This table gives the defect formation energy and maximum shift of a host atom for 13 point defects in crystals that contain molybdenum. The values come from calculations with SevenNet-0+D3(BJ), done in SevenNet 0.13.0.

```
crystal    crystal structure                                                                                    defect  defect formation energy (eV)  max. shift of a host atom (Å)
WMoS4                  P-6m2                                                         Mo interstitial, cell of 25 atoms                          1.07                           1.01
WMoTe2Se2               P3m1                                                               W vacancy, cell of 23 atoms                          1.52                           0.27
WMoTeS3                 P3m1                                                       Te-on-Mo antisite, cell of 24 atoms                          3.50                           0.25
Mo4SeS7                   Pm                                                Mo vacancy (site 1 of 4), cell of 23 atoms                          5.06                           0.24
MoSe2               P6_3/mmc                                                              Mo vacancy, cell of 23 atoms                          3.71                           0.12
WMo3SeS7                P3m1                                                 S vacancy (site 2 of 7), cell of 47 atoms                          3.58                           0.09
WMoTe2S2                P3m1                                                              Mo vacancy, cell of 23 atoms                          2.93                           0.09
WMo3S8                  Pmm2                                                 S vacancy (site 2 of 4), cell of 23 atoms                          3.15                           0.08
MoS2                P6_3/mmc                                                              Mo vacancy, cell of 23 atoms                          2.80                           0.06
Mo2TeSe3                P3m1      Se vacancy (site 3 of 3), −1.5% biaxial strain in the (0001) plane, cell of 23 atoms                          2.90                           0.05
MoSeS                  P-6m2                                                Mo vacancy (next to 6 S), cell of 23 atoms                          5.42                           0.05
Mo2TeSeS2               P3m1  Se-on-S antisite (site 1 of 2), −3% biaxial strain in the (0001) plane, cell of 24 atoms                          0.60                           0.05
WMoSeS3                 P3m1                                                        Mo-on-W antisite, cell of 24 atoms                         −0.12                           0.01
```

The data give no clear trend between the defect formation energy and the maximum shift of a host atom. Only neutral defects are considered. Atoms removed or added are exchanged with the pure elements.